# Calculated change in volume per atom and distance to the site's neighbours for point defects in crystals that contain zinc

This entry holds the change in volume per atom and distance to the site's neighbours of 10 point defects in crystals that contain zinc, as calculated with MACE-MPA-0 in MACE.

```
crystal     crystal structure                      defect  change in volume (%)  mean distance to neighbours (Å)
Y3ZnTlP4                P-43m  Hg-doped, cell of 36 atoms                 -1.62                             2.86
ZnPtSn2                 P-3m1  Fe-doped, cell of 36 atoms                 -0.86                             2.64
MgZn2O3                Cmc2_1  Ni-doped, cell of 24 atoms                 -0.41                             1.99
Zn3N2                    Ia-3  Al-doped, cell of 40 atoms                 -0.32                             1.94
ZnO                  wurtzite   N-doped, cell of 36 atoms                 -0.07                             1.93
Zn3Ga2Se6                  R3  As-doped, cell of 33 atoms                  0.24                             2.44
MgZnO2                   P3m1                    12.5% Ga                  0.58                             1.91
ZnSe              zinc blende  Li-doped, cell of 32 atoms                  0.82                             2.52
Mg2ZnCd2S5               Imm2  As-doped, cell of 30 atoms                  1.73                             2.58
ZnSiO3                    R3m  In-doped, cell of 35 atoms                  2.06                             2.19
```

In-doped ZnSiO3 has the largest change in volume per atom here, at 2.06 %, and Hg-doped Y3ZnTlP4 the smallest, at -1.62 %. Distance to the site's neighbours and change in volume per atom do not appear to be connected in any clear way here.